The table holds ionisation energy and band gap for 6 films with (110) faces. The values come from BLYP calculations run in VASP. Relaxation of the structures was done first, with PBE.

```
crystal	crystal structure	film	ionisation energy (eV)	band gap (eV)
YScN2(110)	P4/mmm	16.5 Å	3.01	0.158
HfPtSe2S2(110)	Imm2	5.3 Å	5.31	0.259
AlAs(110)	zinc blende	6.1 Å	5.12	0.493
In2Ge2O7(110)	C2/m	15.9 Å	7.26	1.458
ScBN2(110)	C2/m	7.8 Å	4.14	1.882
InSb(110)	zinc blende	4.7 Å	4.54	0.962
```

Of all entries, In2Ge2O7(110) has the highest ionisation energy, at 7.26 eV, and YScN2(110) the lowest, at 3.01 eV. No clear link between band gap and ionisation energy appears here.